We calculated the minimum optical phonon frequency, elastic constant C33 and mean nearest-neighbour distance of 10 crystals of space group R3m using PBE as implemented in VASP. The table below collects the values.

| crystal | min. optical phonon at Γ (cm⁻¹) | C33 (GPa) | mean nearest-neighbour distance (Å) |
|---|---|---|---|
| BiSb | 89.85 | 32.4 | 3.0305 |
| GeSe | 97.37 | 33.9 | 2.6737 |
| BiSb7 | 37.78 | 34.4 | 2.9593 |
| GaCuPCl | 36.61 | 93.4 | 2.3044 |
| In4SbAsP2 | 30.07 | 94.9 | 2.6332 |
| Al5SbAs3P | 44.56 | 132.6 | 2.4726 |
| Al4As3P | 60.98 | 142.4 | 2.4425 |
| Zr2Co2SbAs | 129.73 | 238.8 | 2.5309 |
| Al2PN | 151.95 | 269.5 | 2.0397 |
| Y2ScAlN4 | 111.35 | 379.2 | 2.2897 |

At one end of the range was Y2ScAlN4, with an elastic constant C33 of 379.2 GPa. At the other was BiSb, with 32.4 GPa. Crystals with a larger mean nearest-neighbour distance mostly had a lower elastic constant C33. The tendency did not hold for Zr2Co2SbAs and GaCuPCl. Although Zr2Co2SbAs had the larger mean nearest-neighbour distance, 2.5309 Å against 2.3044 Å, its elastic constant C33 was higher (238.8 GPa against 93.4 GPa). The mean nearest-neighbour distance hardly separated GaCuPCl from Y2ScAlN4 (2.3044 Å against 2.2897 Å). The elastic constant C33 did, at 93.4 GPa against 379.2 GPa. Among the 4 crystals that contain aluminium, the elastic constant C33 averaged 230.9 GPa, against 88.0 GPa among the rest.